Bulk modulus, Young's modulus, Debye temperature and formation energy for a set of crystals that contain titanium

The table lists the bulk modulus, Young's modulus, Debye temperature and formation energy of 10 crystals that contain titanium, calculated with MACE-MPA-0+D3(BJ) in MACE.

| crystal | structure | bulk modulus (GPa) | Young's modulus (GPa) | elastic Debye temperature (K) | formation energy (eV/atom) |
|---|---|---|---|---|---|
| TiO2 | rutile | 208.2 | 258 | 738.7 | −3.216 |
| Sr2TiSnO6 | Fm-3m | 162.4 | 245 | 586.7 | −2.936 |
| BaSrZrTiO6 | I-4 | 160.1 | 207 | 526.9 | −3.398 |
| MgHfTiO5 | Amm2 | 148.2 | 174 | 498.7 | −3.345 |
| BaTiO3 | R3m | 119.0 | 163 | 463.2 | −3.321 |
| TiNiGe | half-Heusler | 149.1 | 183 | 438.1 | −0.656 |
| TiPbSeO2 | P4/mmm | 108.4 | 141 | 354.2 | −1.731 |
| ZrTiPb2O6 | Cm | 110.5 | 91 | 289.6 | −2.568 |
| TiPtSe2S2 | P2/m | 35.9 | 53 | 218.9 | −0.752 |
| Na4TiZn2SnSe6S2 | Cm | 33.0 | 28 | 186.8 | −0.901 |

- The data show a general trend of bulk modulus rising with Young's modulus.
- For TiPbSeO2 and ZrTiPb2O6 the trend does not hold: TiPbSeO2 has the higher Young's modulus (141 GPa, 91 GPa for ZrTiPb2O6), and its bulk modulus of 108.4 GPa is lower than the 110.5 GPa of ZrTiPb2O6.
- The highest bulk modulus is found for TiO2, the lowest bulk modulus for Na4TiZn2SnSe6S2.
- Mean bulk modulus: 59.1 GPa for the 3 crystals that contain selenium, 151.1 GPa for the rest.